PBEsol calculations in the unnamed code give the shortest interatomic distance and density of the 12 crystals of two elements listed here.

| crystal | shortest distance (Å) | density (g/cm³) |
|---|---|---|
| Mg2C (Pn-3m) | 2.082 | 1.8 |
| ScF3 (ReO3 type) | 2.010 | 2.6 |
| Si3P4 (I-43d) | 2.265 | 2.7 |
| Cs3P (P6/mmm) | 3.449 | 3.0 |
| MgF2 (rutile) | 1.990 | 3.1 |
| Mg2Sn (Fm-3m) | 2.922 | 3.6 |
| Mg2Sn (cubic Laves) | 2.913 | 4.0 |
| Ti2O3 (P2_1/m) | 1.927 | 4.5 |
| GeS (GeS type) | 2.436 | 4.7 |
| SnO (litharge) | 2.211 | 6.9 |
| AlNi3 (Cu3Au type) | 2.488 | 7.7 |
| W2C (P-3m1) | 2.101 | 17.4 |

Across this table, density and shortest interatomic distance are not clearly related. Similar shortest interatomic distance does not mean similar density: Mg2C and W2C have 2.082 Å and 2.101 Å, but 1.8 g/cm³ and 17.4 g/cm³. At 3.449 Å, the shortest interatomic distance of Cs3P is the largest in the table. At 1.927 Å, that of Ti2O3 is the smallest.